We start from 14 crystals of space group P6_3/mmc. For each of them the table gives the density and volume per atom, calculated at the MACE-MPA-0 level with MACE.

| crystal | density (g/cm³) | volume per atom (Å³) |
|---|---|---|
| Fe3Si | 7.299 | 11.125 |
| ScCrC2 | 4.976 | 10.092 |
| Fe2Si | 6.939 | 11.150 |
| Li3Bi | 4.562 | 20.911 |
| GdAs | 6.118 | 31.507 |
| TiSi | 3.053 | 20.654 |
| KNbS2 | 3.998 | 20.362 |
| Na2CdSn | 4.172 | 27.572 |
| MnAlPt | 10.379 | 14.772 |
| LiHg3 | 11.217 | 22.529 |
| SrNiS3 | 3.984 | 20.213 |
| NaNbS2 | 4.076 | 18.335 |
| ScAgO2 | 5.356 | 14.325 |
| LiNbS2 | 4.265 | 15.959 |

The volume per atom is largest for GdAs, at 31.507 Å³, and smallest for ScCrC2, at 10.092 Å³. Sorting the crystals by density does not bring any order into the volume per atom. We use the relation density = mean atomic mass / volume per atom. With u for the mass and Å³ for the volume, the result times 1.6605 is in g/cm³. A clean trend appears in LiNbS2 15.959 Å³, NaNbS2 18.335 Å³, KNbS2 20.362 Å³: with each step down the group, the volume per atom rises.